We calculated the mean nearest-neighbour distance and lattice parameter b of 7 crystals of space group Pm that contain selenium at the r2SCAN+D3(BJ)-ATM level with the unnamed code. The values are listed in the table below. The mean atomic mass requires no calculation, being determined by the composition of each crystal.

```
crystal     mean nearest-neighbour distance (Å)  mean atomic mass (u)  b (Å)
WSeS                                      2.447                    98  3.236
Mo4Te3Se5                                 2.575                    97  3.394
TiSnSe2S2                                 2.514                    65  3.595
ZrTiSe3S3                                 2.387                    59  3.595
Sn4Se7S                                   2.675                    88  3.811
As2SeSBrCl                                2.481                    63  3.708
W4Te3Se5                                  2.578                   126  3.391
```

The values of lattice parameter b span the interval between 3.236 Å, for WSeS, and 3.811 Å, for Sn4Se7S. As a rule, though not in every case, the mean atomic mass is lower for crystals whose lattice parameter b is larger. Sn4Se7S and ZrTiSe3S3 provide a counterexample. The lattice parameter b of Sn4Se7S is larger (3.811 Å against 3.595 Å), but the mean atomic mass of Sn4Se7S is higher (88 u against 59 u). Mo4Te3Se5 (3.394 Å) and W4Te3Se5 (3.391 Å) differ little in lattice parameter b. Their mean atomic masses, 97 u and 126 u, are however clearly distinct.